Table of density and mean nearest-neighbour distance for crystals of four elements

We calculate the density and mean nearest-neighbour distance of 12 crystals of four elements with PET-MAD-S 1.6+D3(BJ) in UPET 0.3.1, and the table below gives the results. We add the mean atomic mass from the formula. It is not a result of the calculations.

```
crystal      structure  density (g/cm³)  mean atomic mass (u)  mean nearest-neighbour distance (Å)
MgCdSeS            R3m             4.06                 61.94                                 2.49
Ba2YNbO6         Fm-3m             6.12                 55.25                                 2.21
AlGa3In3Sb7        R3m             5.47                102.35                                 2.68
Sr2MgWO6        P4/mbm             6.38                 47.94                                 2.04
PtSnSe2S2         P2/m             6.62                 89.31                                 2.47
ZrTiPb2O6         I4mm             8.07                 64.95                                 2.05
GaInCu2Te4         I-4             6.03                102.75                                 2.60
Li2MgCdF6       P4/mmm             3.13                 26.46                                 2.12
HfSn3SeS7         P3m1             4.99                 69.83                                 2.57
AlBSbAs            R3m             4.77                 58.62                                 2.22
ZnCd2SeS2         P3m1             4.98                 72.22                                 2.44
TeH4CN2       P2_12_12             2.48                 21.46                                 1.19
```

The mean nearest-neighbour distance tends to rise with the mean atomic mass: where the mean atomic mass is higher, the mean nearest-neighbour distance is mostly larger too. PtSnSe2S2 and HfSn3SeS7 go against this tendency: PtSnSe2S2 has the higher mean atomic mass (89.31 u against 69.83 u), yet its mean nearest-neighbour distance is smaller, 2.47 Å against 2.57 Å. The tendency fails for ZrTiPb2O6 and Ba2YNbO6 too. Here ZrTiPb2O6 reaches the higher mean atomic mass (64.95 u against 55.25 u), and yet the mean nearest-neighbour distance of ZrTiPb2O6 is smaller than that of Ba2YNbO6, at 2.05 Å compared with 2.21 Å. The mean nearest-neighbour distance is largest for AlGa3In3Sb7, at 2.68 Å, and smallest for TeH4CN2, at 1.19 Å.